A table of band gap and effective electron mass for crystals of three elements

The values in the following table, the band gap and effective electron mass of 6 crystals of three elements, were obtained from WC calculations in Quantum ESPRESSO. The calculations use crystal structures that had already been relaxed with another method, PBE. The mean atomic mass needs no calculation of the crystal, since it follows from the formula alone.

```
crystal                    band gap (eV)  electron mass (mₑ)  mean atomic mass (u)
ZrHf3O8 (P-4m2)                     4.34                 1.1                  62.9
LaAlO3 (cubic perovskite)           3.38                 0.6                  42.8
NaHO (Cmcm)                         2.76                 0.5                  13.3
MgCd3Se4 (P-43m)                    0.82                 0.1                  84.7
Al4SbP3 (Amm2)                      0.34                 0.3                  40.3
Pb3SeS2 (I4/mmm)                    0.33                 0.1                 127.4
```

The effective electron mass and the band gap largely go together: a larger effective electron mass usually comes with a larger band gap. Not every pair fits, however. Compared with MgCd3Se4, Al4SbP3 has the larger effective electron mass, 0.3 mₑ against 0.1 mₑ, and still its band gap of 0.34 eV is smaller than the 0.82 eV of MgCd3Se4. At 4.34 eV, the band gap of ZrHf3O8 is the largest in the table. At the other end stands Pb3SeS2, whose band gap of 0.33 eV is the smallest. A mean band gap of 3.49 eV belongs to the 3 crystals that contain oxygen, and one of 0.50 eV to all the others.